A table of volume per atom and effective electron mass for crystals that contain mercury

We look at 10 crystals that contain mercury in this table. The columns hold the volume per atom and effective electron mass. Every value was calculated with SIESTA 5.4.2 using optB88-vdW.

\begin{tabular}{lrrr}
\hline
crystal & structure & volume per atom (Å³) & electron mass (mₑ) \\
\hline
MgHgHF3 & Cmcm & 13.084 & 0.70 \\
TiHgCO & P3m1 & 15.355 & 0.48 \\
CdAg2HgAs2S6 & P1 & 22.820 & 0.47 \\
AgHgAsS3 & Cc & 23.018 & 0.58 \\
Zn2HgSe2S & I-4m2 & 23.781 & 0.06 \\
Zn2Cd3HgS6 & P3m1 & 24.304 & 0.11 \\
Li2HgSnSe3S & Cm & 26.163 & 0.15 \\
Mg3HgGe2Se8 & C2 & 27.288 & 0.12 \\
MgHg3Ge2Se8 & C2 & 27.840 & 0.06 \\
HgPbS2 & P3m1 & 31.528 & 0.24 \\
\hline
\end{tabular}

The volume per atom and the effective electron mass tend to move in opposite directions in this table. A crystal with a larger volume per atom will most often have a smaller effective electron mass. A few may break the pattern. Here is a case that breaks the rule. HgPbS2 has a volume per atom of 31.528 Å³, Zn2HgSe2S one of 23.781 Å³. So the volume per atom is larger for HgPbS2. Its effective electron mass is 0.24 mₑ, though, and that is larger than 0.06 mₑ for Zn2HgSe2S.